Calculations with PBEsol in VASP supplied the volume per atom, minimum direct gap and effective electron mass shown here for 19 crystals of 5 elements. Values of mean atomic mass follow from the formula alone.

\begin{tabular}{lrrrrr}
\hline
crystal & structure & mean atomic mass (u) & volume per atom (Å³) & minimum direct gap (eV) & electron mass (mₑ) \\
\hline
KSrGeO3F & P-6m2 & 38 & 18.957 & 2.7 & 0.511 \\
YTaNbAlO8 & P2 & 43 & 11.400 & 3.6 & 3.230 \\
MgCuAgSiS4 & I-4 & 44 & 19.593 & 1.5 & 0.221 \\
KLaTiSnO6 & F-43m & 44 & 12.506 & 3.0 & 2.835 \\
SrCaHfTiO6 & F-43m & 45 & 12.547 & 2.5 & 0.589 \\
Y3Al2GaIn2N8 & Cm & 46 & 11.905 & 1.4 & 0.492 \\
Rb2Ti2Cu2PN3 & Fmm2 & 47 & 18.277 & 1.0 & 0.894 \\
NaTiSnBiO6 & R3 & 49 & 12.236 & 2.5 & 0.735 \\
Zr2Hf4SiGeO16 & P-4m2 & 52 & 12.106 & 3.9 & 0.529 \\
BaMgZrHfO6 & Pmmm & 53 & 13.923 & 2.1 & 0.382 \\
Li2Ta3NbAg2O12 & R3 & 53 & 11.410 & 2.0 & 1.080 \\
BaSrScBiO6 & R3 & 57 & 14.192 & 2.0 & 0.602 \\
BaSrZrHfO6 & Pmmm & 59 & 14.230 & 3.4 & 0.472 \\
BaSrZrHfO6 & R-3m & 59 & 14.239 & 3.4 & 0.477 \\
SrMgHfPbO6 & Pmm2 & 59 & 14.541 & 1.9 & 0.453 \\
LaLuTaNbO8 & P2 & 60 & 12.646 & 3.7 & 2.289 \\
SrZrSnPbO6 & P4/mmm & 60 & 13.833 & 2.3 & 0.429 \\
AlGa2InAs2P2 & Pm & 62 & 22.722 & 0.9 & 0.080 \\
Li2HgSnSe3S & Cm & 75 & 24.798 & 0.9 & 0.141 \\
\hline
\end{tabular}

Li2HgSnSe3S has the largest volume per atom in the table, at 24.798 Å³, and YTaNbAlO8 the smallest, at 11.400 Å³. Crystals with a larger effective electron mass mostly have a smaller volume per atom, though there are exceptions. Consider KSrGeO3F and BaMgZrHfO6. Although the effective electron mass of KSrGeO3F is larger (0.511 mₑ against 0.382 mₑ), its volume per atom is larger: 18.957 Å³ against 13.923 Å³. Averaged over the 14 crystals that contain oxygen, the volume per atom is 13.483 Å³. For the rest, it is 19.459 Å³.